## Data for point defects in crystals that contain silicon: calculated maximum shift of a host atom, outward shift of the neighbours and defect formation energy

We calculated the maximum shift of a host atom, outward shift of the neighbours and defect formation energy of 9 point defects in crystals that contain silicon with PET-OMat-S+D3(BJ). The calculations were run in UPET 0.3.1, and the results are collected in the table below.

| crystal | crystal structure | defect | max. shift of a host atom (Å) | mean outward shift of neighbours (Å) | defect formation energy (eV) |
|---|---|---|---|---|---|
| Si4PbC5 | R3m | Si vacancy (site 4 of 4), cell of 29 atoms | 0.25 | 0.2 | 7.30 |
| SiGeSn2O8 | P2/m | Sn-on-Si antisite, cell of 48 atoms | 0.22 | 0.2 | 2.48 |
| Si5GeN8 | Pm | Ge-on-Si antisite (site 4 of 5), cell of 28 atoms | 0.09 | 0.1 | 2.54 |
| Si3Ge3N8 | Pm | Ge vacancy (site 1 of 3), cell of 27 atoms | 0.20 | 0.1 | 9.17 |
| TiSiC2 | R3m | Ti vacancy, cell of 27 atoms | 0.33 | 0.1 | 7.02 |
| SiSnC2 | P3m1 | Sn vacancy (site 1 of 2), cell of 31 atoms | 0.15 | 0.0 | 5.30 |
| Si9Ge3N16 | P1 | N vacancy (site 5 of 16), cell of 27 atoms | 0.14 | −0.1 | 4.25 |
| MgSiP2 | I-42d | P vacancy, cell of 31 atoms | 0.31 | −0.2 | 2.72 |
| SiC | P6_3mc | C-on-Si antisite (site 1 of 3), cell of 48 atoms | 0.22 | −0.2 | 3.13 |

Knowing the defect formation energy of a crystal here tells one little about its maximum shift of a host atom. Of the crystals listed, the Ge vacancy in Si3Ge3N8 has the highest defect formation energy, at 9.17 eV, and the Sn-on-Si antisite in SiGeSn2O8 has the lowest defect formation energy, at 2.48 eV. All defects considered here carry no charge. Their energies refer to atoms exchanged with the pure elements.